Calculated minimum direct gaps of 14 crystals that contain silicon. Method PBEsol+D3, program GPAW 26.7.0. Before these calculations, all structures were relaxed with PBE. The mean atomic mass is not a calculated result. It follows from the formula.

```
crystal  structure  minimum direct gap (eV)  mean atomic mass (u)
MgSiN2        P3m1                      1.5                 20.10
SnSiO4        Cmmm                      1.8                 35.13
Si3GeO8         C2                      4.6                 23.74
SiO2        rutile                      5.0                 20.03
Si2GeO6       C222                      4.5                 24.98
SiO2          C2/c                      5.6                 20.03
Si3N4       P6_3/m                      4.3                 20.04
SiC       wurtzite                      3.9                 20.05
SiO2      P4_12_12                      5.5                 20.03
SiC         P6_3mc                      3.0                 20.05
Si4SnC5       P3m1                      2.2                 29.11
SiO2        P3_221                      5.9                 20.03
Si2As2O     Cmc2_1                      1.4                 44.40
SiGeO4      P2_1/c                      2.4                 27.45
```

Mostly, a crystal with a higher mean atomic mass has a smaller minimum direct gap. An exception is Si2GeO6: its mean atomic mass is higher than that of SiC (P6_3mc) (24.98 u against 20.05 u), yet its minimum direct gap is larger (4.5 eV against 3.0 eV). SiGeO4 and MgSiN2 are a further exception: SiGeO4 has the higher mean atomic mass (27.45 u against 20.10 u), yet its minimum direct gap is larger (2.4 eV against 1.5 eV). SiO2 (P3_221) tops the table in minimum direct gap with 5.9 eV, and Si2As2O comes last with 1.4 eV. Mean atomic mass hardly separates MgSiN2 and SiC (wurtzite) (20.10 u, 20.05 u), but minimum direct gap does (1.5 eV, 3.9 eV).